**Computed minimum direct gap and lattice parameter a in crystals of space group Pmn2_1 that contain selenium**

Shown below are 6 crystals of space group Pmn2_1 that contain selenium with their minimum direct gap and lattice parameter a. All values were calculated with PBEsol using CP2K.

```
crystal	minimum direct gap (eV)	a (Å)
Al2SeS	1.8	3.715
Cd2SeS	0.6	4.227
Ba2CdHgSe4	0.9	4.341
In2SeS	1.2	4.057
Ga2SeS	1.8	3.736
Cd2TeSe	0.2	4.476
```

Among these crystals, the lattice parameter a is largest for Cd2TeSe and smallest for Al2SeS, at 4.476 Å and 3.715 Å respectively. There is a tendency for the lattice parameter a to be smaller where the minimum direct gap is larger. Ba2CdHgSe4 and Cd2SeS go against this tendency. The minimum direct gap of Ba2CdHgSe4 is larger (0.9 eV against 0.6 eV), while its lattice parameter a is larger: 4.341 Å against 4.227 Å. A mean lattice parameter a of 4.348 Å is found for the 3 crystals that contain cadmium, against 3.836 Å for all other entries.